For 14 crystals that contain oxygen, I computed the formation energy and effective electron mass with VASP at the LAK level, and the results are collected in the following table.

\begin{tabular}{lrrr}
\hline
crystal & structure & formation energy (eV/atom) & electron mass (mₑ) \\
\hline
LaLuAl2O6 & R32 & -3.59 & 1.45 \\
LaScO3 & R-3c & -3.90 & 1.23 \\
LaYAl2O6 & R32 & -3.63 & 1.16 \\
MoPbO4 & I4\_1/a & -2.19 & 1.07 \\
TiSiO4 & Cmmm & -3.06 & 0.95 \\
LaLuAl2O6 & Imm2 & -3.60 & 0.85 \\
NaLaTi2O6 & P4/mmm & -3.41 & 0.71 \\
LaAl2BiO6 & P4/mmm & -2.95 & 0.46 \\
ScInO3 & R3c & -2.92 & 0.40 \\
ScInO3 & P3m1 & -2.81 & 0.37 \\
HfSi2SnO8 & Immm & -2.74 & 0.37 \\
SnSiO4 & P-42\_1m & -2.32 & 0.31 \\
MgSn2O5 & Cmcm & -2.24 & 0.29 \\
Mg2Bi2O7 & C2/m & -1.54 & 0.23 \\
\hline
\end{tabular}

A higher formation energy usually goes with a smaller effective electron mass in this table. The tendency does not hold for MoPbO4 and ScInO3 (R3c). The formation energy is -2.19 eV/atom for MoPbO4 and -2.92 eV/atom for ScInO3 (R3c), so it is higher for MoPbO4, whereas the effective electron mass of MoPbO4 (1.07 mₑ) is larger than that of ScInO3 (R3c) (0.40 mₑ). The mean effective electron mass is 0.32 mₑ for the 3 crystals that contain tin and 0.81 mₑ for the others.